### Mean nearest-neighbour distance and density of crystals that contain thallium

The mean nearest-neighbour distance and density shown here for 10 crystals that contain thallium were obtained by calculation, with PBE as the method and VASP as the program. The mean atomic mass comes straight from the formula and is not an outcome of the calculations. With PBE, the volumes usually come out slightly too large, and the densities correspondingly slightly too low.

| crystal | structure | mean nearest-neighbour distance (Å) | mean atomic mass (u) | density (g/cm³) |
|---|---|---|---|---|
| Cs2InTlI4 | P2/m | 3.6698 | 136.58 | 4.35 |
| Cs2TlBiBr6 | Fm-3m | 3.1862 | 115.86 | 4.35 |
| NaTl | Cmmm | 3.3941 | 113.69 | 6.50 |
| Ba2TlCuO5 | P4/mmm | 2.2460 | 69.18 | 7.16 |
| CsTlBi2O4 | C2 | 2.2951 | 102.41 | 6.52 |
| Tl3PBr6 | Fm-3m | 2.9119 | 112.35 | 5.17 |
| AlGaTl4Sb6 | Pm | 2.8015 | 137.07 | 6.35 |
| TiTlPSe5 | C2/m | 2.4090 | 84.76 | 4.66 |
| Mg10Al3Tl | Cm | 2.9004 | 37.74 | 2.85 |
| ScZnTlO4 | R3m | 2.0749 | 54.10 | 6.57 |

Of all the crystals listed, Ba2TlCuO5 has the highest density (7.16 g/cm³) and Mg10Al3Tl the lowest (2.85 g/cm³). The density and the mean nearest-neighbour distance tend to run against each other. Where the density is higher, the mean nearest-neighbour distance is mostly smaller. One exception is NaTl compared with TiTlPSe5. Although the density of NaTl is higher, at 6.50 g/cm³ against 4.66 g/cm³, its mean nearest-neighbour distance of 3.3941 Å is larger than the 2.4090 Å of TiTlPSe5. Among the crystals, 3 contain oxygen. Their mean density is 6.75 g/cm³, whereas that of the others is 4.89 g/cm³.